Band gap, effective hole mass and volume per atom of crystals that contain zinc

The table summarizes the band gap, effective hole mass and volume per atom computed for 6 crystals that contain zinc, using the SG4 method as implemented in VASP.

```
crystal       structure  band gap (eV)  hole mass (mₑ)  volume per atom (Å³)
ZnTe        zinc blende          1.301             0.2                 27.86
ZnTe             P6_422          0.523             0.1                 24.94
Zn2GaAgTe4        I-42m          0.790             0.2                 28.77
MgZnCd2Se4         Amm2          1.014             0.2                 26.16
MgZnCd2O4          Amm2          0.359             0.3                 13.94
MgZnCd2Te4         Amm2          1.016             0.2                 32.34
```

The upper end of the band gap range is occupied by ZnTe (zinc blende) (1.301 eV) and the lower end by MgZnCd2O4 (0.359 eV). In most cases, the volume per atom is larger where the band gap is larger. An exception is provided by ZnTe (zinc blende) and Zn2GaAgTe4: ZnTe (zinc blende) has the larger band gap (1.301 eV against 0.790 eV), yet its volume per atom is smaller (27.86 Å³ against 28.77 Å³).